## Crystals of two elements: formation energy, mean nearest-neighbour distance and bulk modulus

This table covers 10 crystals of two elements. For each of them it gives the formation energy, mean nearest-neighbour distance and bulk modulus. The values come from HSE06 calculations run in the unnamed code.

| crystal | structure | formation energy (eV/atom) | mean nearest-neighbour distance (Å) | bulk modulus (GPa) |
|---|---|---|---|---|
| InSe | rock salt | -0.4656 | 2.9282 | 56.8 |
| AlSe | rock salt | -0.4621 | 2.7085 | 73.1 |
| TaV2 | cubic Laves | -0.1691 | 2.6450 | 220.0 |
| Al5Ru | Pmmm | -0.3043 | 2.5897 | 125.3 |
| Ti3Cu | Pm-3n | 0.0131 | 2.5619 | 130.4 |
| V2Pd | P4/nmm | -0.2613 | 2.5567 | 197.5 |
| Fe3As | P6_3/mmc | -0.1155 | 2.5477 | 129.6 |
| CoMo2 | I4/mcm | 0.3528 | 2.4733 | 292.6 |
| NbO2 | I4_1/amd | -2.5472 | 1.9965 | 213.4 |
| Cr2N | P-31m | 0.4103 | 1.8886 | 332.0 |

InSe has the largest mean nearest-neighbour distance of the table, 2.9282 Å. Cr2N has the smallest, 1.8886 Å. Crystals with a larger mean nearest-neighbour distance mostly have a lower bulk modulus. An exception appears with TaV2 and Fe3As. With 2.6450 Å, TaV2 has the larger mean nearest-neighbour distance, while Fe3As has 2.5477 Å. The bulk modulus of TaV2, 220.0 GPa, is higher than the 129.6 GPa of Fe3As.